### Bulk modulus and density of crystals that contain nitrogen

The bulk modulus and density shown for these 11 crystals that contain nitrogen come from PET-MAD-S 1.6 calculations run in UPET. The mean atomic mass is derived from the formula alone.

| crystal | bulk modulus (GPa) | density (g/cm³) | mean atomic mass (u) |
|---|---|---|---|
| WN (wurtzite) | 261.5 | 13.9 | 99 |
| Ta2Nb3N5 (Cm) | 280.1 | 10.9 | 71 |
| Sc5AlN6 (P2/m) | 205.3 | 4.3 | 28 |
| In4Ag3AuI4N4 (C2) | 55.1 | 6.6 | 96 |
| Si2Ge3PbN8 (C2) | 201.9 | 6.1 | 42 |
| CaScAgN2 (R3m) | 86.2 | 4.9 | 44 |
| Li2GeN2 (I4/mmm) | 45.5 | 2.6 | 23 |
| Hf2VCN2 (Immm) | 242.7 | 11.3 | 75 |
| Zr2SnN4 (Imma) | 210.2 | 6.3 | 51 |
| ZrTaN2 (P-6m2) | 235.4 | 11.1 | 75 |
| Y6ScAlN8 (P2/m) | 159.2 | 5.5 | 45 |

Crystals with a higher density tend to have a higher bulk modulus, though not in every case. In4Ag3AuI4N4 runs against this: its density is higher than that of Sc5AlN6 (6.6 g/cm³ against 4.3 g/cm³), yet its bulk modulus is lower (55.1 GPa against 205.3 GPa). At 280.1 GPa, the bulk modulus of Ta2Nb3N5 is the highest in the table. That of Li2GeN2, at 45.5 GPa, is the lowest.